Using SIESTA 5.4.2 with PBE+D3(BJ), we obtained the maximum atomic spin moment and gap between filled and empty levels of 7 point defects in crystals that contain chlorine, listed in the table below. The crystal structures had been relaxed with PBEsol before these calculations.

| crystal | crystal structure | defect | max. spin moment of an atom (μB) | gap between filled and empty levels (eV) |
|---|---|---|---|---|
| K4Br3Cl | Im-3m | O-doped, cell of 32 atoms | 0.97 | 0.813 |
| Cs2BrCl | P4/mmm | S-doped, +1.2% biaxial strain in the (001) plane, cell of 32 atoms | 0.88 | 0.000 |
| AlH6ClO4 | C2/c | Se-doped, cell of 48 atoms | 0.83 | 0.399 |
| Ba2BrClF2 | P4mm | Se-doped, cell of 24 atoms | 0.80 | 0.147 |
| Sr2H2BrCl | P4mm | Se-doped, cell of 24 atoms | 0.51 | 0.000 |
| Mg2NCl | R-3m | Mg vacancy, cell of 27 atoms | 0.45 | 0.185 |
| CsCl | CsCl type | F interstitial, cell of 33 atoms | 0.36 | 0.747 |

The maximum atomic spin moment and the gap between filled and empty levels show no clear relation in this table.